For 6 crystals of three elements, the net spin moment per atom, degree of spin polarisation near the Fermi level and volume per atom were computed with PBE in VASP. The table shows them. Densities from PBE are usually slightly too low, because its volumes are usually slightly larger than measured.

| crystal | structure | net moment per atom (μB) | degree of spin polarisation (%) | volume per atom (Å³) |
|---|---|---|---|---|
| Mn2NiAu | P4/mmm | 2.124 | 50.2 | 14.491 |
| Zr3VN4 | Cmmm | 0.181 | 11.2 | 11.468 |
| Fe2Ni3Pt3 | C2/m | 1.064 | 55.1 | 13.148 |
| NdNiO3 | cubic perovskite | 0.573 | 88.2 | 10.873 |
| Mn2Fe3Ni5 | P2/m | 1.808 | 35.3 | 11.713 |
| Gd3AlB | Pm-3m | 4.337 | 61.4 | 25.672 |

- The volume per atom ranges from 10.873 Å³ for NdNiO3 to 25.672 Å³ for Gd3AlB.
- In most cases, the crystal with the larger volume per atom also has the larger net spin moment per atom.
- Zr3VN4 and NdNiO3 go against this. The volume per atom of Zr3VN4 is larger (11.468 Å³ against 10.873 Å³), but its net spin moment per atom is smaller (0.181 μB against 0.573 μB).